## Worked example: surface energy and mean nearest-neighbour distance of films with (010) faces

For this exercise we calculated the surface energy and mean nearest-neighbour distance of 10 films with (010) faces with MACE-MPA-0, using MACE, and collected the results in the table.

| crystal | crystal structure | film | surface energy (J/m²) | mean nearest-neighbour distance (Å) |
|---|---|---|---|---|
| CaTi2O5(010) | Pmmn | 17.6 Å | 0.627 | 1.89 |
| Ag2O3(010) | Fdd2 | 9.7 Å | 0.791 | 2.01 |
| Al5In(010) | C2/m | 9.1 Å | 0.866 | 2.82 |
| Y2Sc3N5(010) | Immm | 7.0 Å | 1.185 | 2.28 |
| WP2(010) | Cmc2_1 | 22.4 Å | 1.201 | 2.27 |
| HfO2(010) | Pca2_1 | 5.0 Å | 1.435 | 2.02 |
| Ga3AlN4(010) | Cm | 4.7 Å | 1.761 | 1.87 |
| Si2N2O(010) | Cmc2_1 | 11.1 Å | 1.961 | 1.66 |
| Co4Rh(010) | Immm | 5.2 Å | 2.440 | 2.47 |
| WMo2(010) | Fmmm | 8.9 Å | 2.921 | 2.69 |

Of the crystals in the table, Al5In(010) has the largest mean nearest-neighbour distance, 2.82 Å, and Si2N2O(010) has the smallest, 1.66 Å. The surface energy does not follow the mean nearest-neighbour distance in any recognisable way in this set. With a mean nearest-neighbour distance of 1.89 Å and 1.87 Å, CaTi2O5(010) and Ga3AlN4(010) are almost alike in this respect. Their surface energy is not: 0.627 J/m² against 1.761 J/m².